### Table of surface energy and mean nearest-neighbour distance for films that contain palladium

Listed below are 12 films that contain palladium with their surface energy and mean nearest-neighbour distance. All values were computed with MEAM using LAMMPS.

```
crystal      crystal structure    film  surface energy (J/m²)  mean nearest-neighbour distance (Å)
Cu2Pd5(100)               C2/m  10.9 Å                   1.34                                 2.52
Ni3Pd(100)                Pmmn   6.2 Å                   1.49                                 2.54
NiPd(10-11)               R-3m   4.6 Å                   1.57                                 2.51
AlPd8(001)              I4/mmm   7.7 Å                   1.75                                 2.66
Ni2Pd(100)                Immm   6.5 Å                   1.82                                 2.50
Ni3Pd2(001)               Immm  13.5 Å                   1.82                                 2.53
CoPd(100)                 Pmmn   7.9 Å                   2.03                                 2.53
FePd(11-20)            WC type   5.4 Å                   2.03                                 2.56
TiPd3(111)          Cu3Au type   8.9 Å                   2.03                                 2.75
Co3Pd2(110)             I4/mmm   7.4 Å                   2.12                                 2.48
Co2Pd(110)              I4/mmm   5.6 Å                   2.18                                 2.47
V4Pd5(001)              I4/mmm   5.5 Å                   2.33                                 2.68
```

The mean nearest-neighbour distance ranges from 2.47 Å for Co2Pd(110) to 2.75 Å for TiPd3(111). The data show no systematic dependence of mean nearest-neighbour distance on surface energy.